### Calculated maximum atomic spin moment and density of states near the Fermi level of crystals that contain ruthenium

Calculations with LDA in VASP supplied the maximum atomic spin moment and density of states near the Fermi level shown below for 10 crystals that contain ruthenium. Mean atomic masses are derived from the formulae, not from the calculations.

```
crystal                    max. spin moment of an atom (μB)  mean atomic mass (u)  DOS within 0.2 eV of the Fermi level (states/eV per atom)
RuBiO3 (cubic perovskite)                             0.519                 71.61                                                      0.810
FeCoRuSi (F-43m)                                      2.627                 60.98                                                      0.701
Fe3RuSn4 (R3)                                         1.421                 92.93                                                      0.936
TaMnAlRu (F-43m)                                      0.677                 90.98                                                      0.921
Fe3RuPb4 (R3)                                         2.182                137.18                                                      1.049
TaAlCoRu (Pmmm)                                       0.278                 91.98                                                      0.801
Co3RuSi4 (R3)                                         0.091                 48.78                                                      0.733
Ca2ScRuO6 (Fm-3m)                                     0.718                 32.22                                                      0.505
Al2Co3Ru3 (P-6m2)                                     0.594                 66.75                                                      1.474
CuRu2Sn (Heusler)                                     0.001                 96.10                                                      1.537
```

On the whole, the density of states near the Fermi level is higher where the mean atomic mass is higher. Compared with Al2Co3Ru3, TaAlCoRu has the higher mean atomic mass (91.98 u against 66.75 u) and yet the lower density of states near the Fermi level (0.801 states/eV per atom against 1.474 states/eV per atom).